Calculated with HSE06 in the unnamed plane-wave code, the maximum zone-centre phonon frequency without LO shift and bulk modulus of 10 crystals of space group Fm-3m are collected in the table below.

| crystal | max. phonon at Γ, no LO shift (cm⁻¹) | bulk modulus (GPa) |
|---|---|---|
| Ba2TaGaO6 | 806.9 | 171.97 |
| KBaV2O6 | 730.1 | 203.64 |
| In2Ni6C | 612.7 | 168.40 |
| Mg2Sc6N | 398.5 | 64.93 |
| Mg2Sc6O | 345.7 | 65.01 |
| TiCu3 | 267.1 | 140.04 |
| Rh7Sn | 258.8 | 260.85 |
| GaCu7 | 233.2 | 127.65 |
| Pt7Sn | 189.7 | 247.53 |
| Au7Sn | 138.2 | 130.70 |

Across the table, knowing the bulk modulus of a crystal says little about its maximum zone-centre phonon frequency without LO shift. Averaged over the 3 crystals that contain oxygen, the maximum zone-centre phonon frequency without LO shift is 627.6 cm⁻¹. For the rest it is 299.7 cm⁻¹. Of all entries, Ba2TaGaO6 has the highest maximum zone-centre phonon frequency without LO shift, at 806.9 cm⁻¹, and Au7Sn the lowest, at 138.2 cm⁻¹.